Calculated band gap and formation energy of crystals of space group I4_1/amd that contain oxygen

For 9 crystals of space group I4_1/amd that contain oxygen, the band gap and formation energy listed here were obtained from calculations with PBE, carried out in VASP.

```json
[
  {"crystal": "HfSiO4", "band gap (eV)": 5.319, "formation energy (eV/atom)": -3.203},
  {"crystal": "ZrHfO4", "band gap (eV)": 3.480, "formation energy (eV/atom)": -3.433},
  {"crystal": "TaO2", "band gap (eV)": 0.000, "formation energy (eV/atom)": -2.574},
  {"crystal": "HfNbO4", "band gap (eV)": 0.000, "formation energy (eV/atom)": -2.880},
  {"crystal": "ZrO2", "band gap (eV)": 3.895, "formation energy (eV/atom)": -3.452},
  {"crystal": "TaBO4", "band gap (eV)": 3.455, "formation energy (eV/atom)": -2.694},
  {"crystal": "BaO2", "band gap (eV)": 0.000, "formation energy (eV/atom)": -1.014},
  {"crystal": "CaCrO4", "band gap (eV)": 2.236, "formation energy (eV/atom)": -2.409},
  {"crystal": "SiGeO4", "band gap (eV)": 1.800, "formation energy (eV/atom)": -1.843}
]
```

The band gap generally decreases as the formation energy increases. Where the formation energy is higher, the band gap is for the most part smaller. An exception is found in CaCrO4 and HfNbO4. The formation energy of CaCrO4 is higher (−2.409 eV/atom against −2.880 eV/atom), but its band gap, at 2.236 eV, is larger than that of HfNbO4, at 0.000 eV. An additional case of this kind is given by SiGeO4 and TaO2, for which the higher formation energy belongs to SiGeO4 (−1.843 eV/atom, compared with −2.574 eV/atom for TaO2), whereas the band gap of SiGeO4 is larger (1.800 eV, compared with 0.000 eV).